We compute the elastic constant C11, density and volume per atom of 11 crystals that contain phosphorus with PET-MAD-S 1.6+D3(BJ), using UPET, and collect the results in the table. The mean atomic mass does not come from the calculations but follows from the formula.

```json
[
  {"crystal": "SnPbBiP", "structure": "R3m", "C11 (GPa)": 44.7, "mean atomic mass (u)": 141.47, "density (g/cm³)": 6.3, "volume per atom (Å³)": 37.3},
  {"crystal": "HfPI", "structure": "P3m1", "C11 (GPa)": 96.8, "mean atomic mass (u)": 112.12, "density (g/cm³)": 6.9, "volume per atom (Å³)": 27.0},
  {"crystal": "TaP", "structure": "I4_1md", "C11 (GPa)": 315.0, "mean atomic mass (u)": 105.96, "density (g/cm³)": 11.4, "volume per atom (Å³)": 15.4},
  {"crystal": "In3As2P", "structure": "I-4m2", "C11 (GPa)": 100.5, "mean atomic mass (u)": 87.55, "density (g/cm³)": 5.4, "volume per atom (Å³)": 27.1},
  {"crystal": "Al5SbAs3P", "structure": "R3m", "C11 (GPa)": 122.2, "mean atomic mass (u)": 51.24, "density (g/cm³)": 3.7, "volume per atom (Å³)": 23.3},
  {"crystal": "Al2GaIn2P5", "structure": "R3m", "C11 (GPa)": 134.0, "mean atomic mass (u)": 50.82, "density (g/cm³)": 3.8, "volume per atom (Å³)": 22.2},
  {"crystal": "Al2AsPSe4S4", "structure": "P-4", "C11 (GPa)": 63.9, "mean atomic mass (u)": 50.33, "density (g/cm³)": 3.2, "volume per atom (Å³)": 26.3},
  {"crystal": "Al2AsP", "structure": "R3m", "C11 (GPa)": 142.7, "mean atomic mass (u)": 39.96, "density (g/cm³)": 3.1, "volume per atom (Å³)": 21.4},
  {"crystal": "AlP", "structure": "R-3m", "C11 (GPa)": 140.1, "mean atomic mass (u)": 28.98, "density (g/cm³)": 2.3, "volume per atom (Å³)": 21.0},
  {"crystal": "NaPF4", "structure": "R-3m", "C11 (GPa)": 64.2, "mean atomic mass (u)": 21.66, "density (g/cm³)": 3.1, "volume per atom (Å³)": 11.8},
  {"crystal": "B4PN3", "structure": "R-3m", "C11 (GPa)": 441.6, "mean atomic mass (u)": 14.53, "density (g/cm³)": 2.1, "volume per atom (Å³)": 11.4}
]
```

Crystals with a higher elastic constant C11 mostly have a smaller volume per atom. Al2GaIn2P5 and NaPF4 run against this tendency: Al2GaIn2P5 has the higher elastic constant C11 of the two (134.0 GPa against 64.2 GPa), yet its volume per atom, 22.2 Å³, is larger than that of NaPF4, 11.8 Å³. The table places B4PN3 at the top in elastic constant C11, with 441.6 GPa, and SnPbBiP at the bottom, with 44.7 GPa.